**Change in volume per atom and maximum gap near the Fermi level across a set of point defects in crystals that contain antimony**

For this exercise we calculated the change in volume per atom and maximum gap near the Fermi level of 11 point defects in crystals that contain antimony with PBE+D3(BJ), using GPAW, and collected the results in the table.

```
crystal,crystal structure,defect,change in volume (%),max. gap near the Fermi level (eV)
Ga2BiSbTe6,P1,"As-doped, cell of 30 atoms",-2.692,0.2
Sb2TeSe2,R3m,"25% I, −1% biaxial strain in the (0001) plane",1.577,0.3
BaCdSbF,P4/nmm,25% Te,0.962,0.3
BiSb3Te4S2,Cm,"Pb-doped, cell of 30 atoms",0.600,0.3
PbBi2Sb2Te7,P3m1,"Cd-doped, cell of 36 atoms",-0.747,0.4
Bi2Sb2Se3S3,R3m,"As-doped, cell of 30 atoms",-1.220,0.4
Sb4Se3SI4,Pm,"Cl-doped, cell of 24 atoms",0.164,1.3
SbSeI,Pnma,25% Mg,-0.137,1.3
Sb2SeSI2,Pmn2_1,"Cd-doped, cell of 24 atoms",-0.231,1.5
SbSBr,Pnma,"Se-doped, cell of 24 atoms",1.097,1.6
SbAsF6,Pm,"Si-doped, cell of 32 atoms",0.242,1.8
```

Knowing the maximum gap near the Fermi level of a crystal here tells us little about its change in volume per atom.